Computed formation energy, mean nearest-neighbour distance and density of selected crystals of four elements

The table below lists the formation energy, mean nearest-neighbour distance and density of 16 crystals of four elements, calculated with PBE in VASP.

<table>
<tr><th>crystal</th><th>formation energy (eV/atom)</th><th>mean nearest-neighbour distance (Å)</th><th>density (g/cm³)</th></tr>
<tr><td>Ca2FeMoBi4 (P-4m2)</td><td>-0.1017</td><td>3.013</td><td>8.338</td></tr>
<tr><td>In2Sb2Te5Se (Cm)</td><td>-0.2036</td><td>2.874</td><td>5.892</td></tr>
<tr><td>In3CuAg2Sn2 (Pm)</td><td>0.0437</td><td>2.761</td><td>7.622</td></tr>
<tr><td>Ti2NbVSi4 (Pmm2)</td><td>-0.4084</td><td>2.569</td><td>4.995</td></tr>
<tr><td>SiGe2PbSe5 (Cm)</td><td>-0.2031</td><td>2.522</td><td>5.450</td></tr>
<tr><td>Al6Sb2P3N (P3m1)</td><td>-0.3058</td><td>2.335</td><td>3.244</td></tr>
<tr><td>Cu3SbP2Cl2 (Fmm2)</td><td>-0.0991</td><td>2.327</td><td>4.446</td></tr>
<tr><td>Ba3Zr2HfO9 (P-3m1)</td><td>-3.3498</td><td>2.279</td><td>6.771</td></tr>
<tr><td>MgMnSeO (Cm)</td><td>-1.2041</td><td>2.261</td><td>4.710</td></tr>
<tr><td>Be3Cd2TeS4 (R3m)</td><td>-0.5587</td><td>2.255</td><td>4.159</td></tr>
<tr><td>Sr2ScNbO6 (P4/mmm)</td><td>-3.0864</td><td>2.148</td><td>4.986</td></tr>
<tr><td>HfTiGe2O6 (Fm-3m)</td><td>-2.0861</td><td>2.128</td><td>6.124</td></tr>
<tr><td>Li2CoRhO4 (C2/m)</td><td>-1.3738</td><td>2.000</td><td>5.561</td></tr>
<tr><td>ScTiTaO6 (P4_2nm)</td><td>-3.1284</td><td>1.991</td><td>5.862</td></tr>
<tr><td>Re2WMoO12 (P4mm)</td><td>-1.8107</td><td>1.857</td><td>6.334</td></tr>
<tr><td>TiSiCO6 (P2)</td><td>-2.2022</td><td>1.514</td><td>2.493</td></tr>
</table>

The formation energy is highest for In3CuAg2Sn2 and lowest for Ba3Zr2HfO9, with values of 0.0437 eV/atom and -3.3498 eV/atom. As a rule, though with some exceptions, the crystals with the higher formation energies also have the larger mean nearest-neighbour distances. For Li2CoRhO4 (formation energy -1.3738 eV/atom, mean nearest-neighbour distance 2.000 Å) and Ba3Zr2HfO9 (formation energy -3.3498 eV/atom, mean nearest-neighbour distance 2.279 Å), the tendency fails: the higher formation energy belongs to Li2CoRhO4, yet its mean nearest-neighbour distance is smaller. Among the 8 crystals that contain oxygen, the formation energy averages -2.2802 eV/atom, while the others average -0.2296 eV/atom.